Project table of crystals of four elements with shear modulus and minimum optical phonon frequency

The table below lists the shear modulus and minimum optical phonon frequency of 7 crystals of four elements, all calculated with MACE-MPA-0+D3(BJ) in MACE.

```
crystal      structure  shear modulus (GPa)  min. optical phonon at Γ (cm⁻¹)
LaYAl2O6          Imm2                113.2                               59
MgSc2SnO6        P-6m2                 32.3                               70
Ga2In4Sb3P3         Cm                 23.3                               36
LaYAl2O6         P-3m1                 50.7                               99
LaSc2RuO6           R3                 42.5                               99
GaIn7Te4Se4         Pm                 12.1                               15
Cd4Te2SeS           Cm                 12.2                               28
```

The highest shear modulus belongs to LaYAl2O6 (Imm2), with 113.2 GPa, and the lowest shear modulus to GaIn7Te4Se4, with 12.1 GPa. The minimum optical phonon frequency and the shear modulus mostly rise together here, with a few crystals out of step. For LaSc2RuO6 and LaYAl2O6 (Imm2) the rule breaks down. The minimum optical phonon frequency is 99 cm⁻¹ for LaSc2RuO6 and 59 cm⁻¹ for LaYAl2O6 (Imm2), while the shear modulus is 42.5 GPa for LaSc2RuO6 and 113.2 GPa for LaYAl2O6 (Imm2), so the shear modulus of LaSc2RuO6 is lower. The 3 crystals that contain lanthanum have a mean shear modulus of 68.8 GPa. The others average 20.0 GPa.